### Crystals that contain tungsten: calculated elastic constant C12 and minimum optical phonon frequency

For 11 crystals that contain tungsten, the elastic constant C12 and minimum optical phonon frequency given below were computed with UPET at the PET-OMat-S level.

\begin{tabular}{lrr}
\hline
crystal & C12 (GPa) & min. optical phonon at Γ (cm⁻¹) \\
\hline
TiV2W (Heusler) & 142.77 & 165.68 \\
TiAlWMo (F-43m) & 177.65 & 143.04 \\
NiW (P4/mmm) & 144.60 & 165.37 \\
TiTaW (P3m1) & 147.61 & 48.95 \\
ZrWB4 (P-6m2) & 100.52 & 91.82 \\
TaW2Si3Ge3 (I4mm) & 138.73 & 91.89 \\
W5Mo3 (R32) & 172.16 & 105.99 \\
TaW2N3 (P-6m2) & 189.53 & 76.96 \\
Co3W (Cu3Au type) & 195.44 & 143.89 \\
WMoN2 (P4/mmm) & 371.89 & -400.08 \\
Cr2W3N5 (P-6m2) & 119.31 & 33.32 \\
\hline
\end{tabular}

The present results reveal no clear association between minimum optical phonon frequency and elastic constant C12. Among the crystals considered, TiV2W has the highest minimum optical phonon frequency (165.68 cm⁻¹), while WMoN2 has the lowest (−400.08 cm⁻¹).

Negative entries in the table of phonon frequencies correspond to imaginary frequencies. Their presence shows that the structure, as given, is unstable.